### Table of calculated surface energy and ionisation energy for films with (11-20) faces

For 16 films with (11-20) faces, the surface energy and ionisation energy were calculated with LDA. The calculations were performed with SIESTA 5.4.2, and the results are collected in the table.

| crystal | crystal structure | film | surface energy (J/m²) | ionisation energy (eV) |
|---|---|---|---|---|
| Li2S(11-20) | P6_3/mmc | 3.9 Å | 0.62 | 4.550 |
| KYF4(11-20) | R-3m | 7.9 Å | 0.60 | 7.767 |
| ZnSnN2(11-20) | R3m | 3.4 Å | 1.42 | 5.763 |
| Ga3As2P(11-20) | P3m1 | 5.9 Å | 0.91 | 5.206 |
| GeTe(11-20) | R3m | 4.2 Å | 0.37 | 4.635 |
| Pb2TeSe(11-20) | R-3m | 8.9 Å | 0.46 | 4.935 |
| ScN(11-20) | P6_3/mmc | 5.5 Å | 1.78 | 3.182 |
| Zn2SeS(11-20) | P3m1 | 7.8 Å | 0.56 | 6.312 |
| Bi(11-20) | R-3m | 6.8 Å | 0.58 | 4.524 |
| LiNbO3(11-20) | R3c | 5.1 Å | 1.34 | 6.854 |
| InAs(11-20) | wurtzite | 10.7 Å | 0.60 | 5.130 |
| AlGaInAs3(11-20) | P3m1 | 6.1 Å | 0.81 | 5.226 |
| CaZn2Sb2(11-20) | P-3m1 | 4.4 Å | 0.65 | 4.737 |
| SrCdF4(11-20) | R-3m | 5.9 Å | 0.80 | 6.553 |
| Ba2PCl(11-20) | R-3m | 11.4 Å | 0.79 | 2.675 |
| In3As2N(11-20) | P3m1 | 8.0 Å | 0.45 | 5.106 |

Of the crystals listed, KYF4(11-20) has the highest ionisation energy (7.767 eV) and Ba2PCl(11-20) the lowest ionisation energy (2.675 eV). A systematic dependence of the surface energy on the ionisation energy cannot be identified from these data.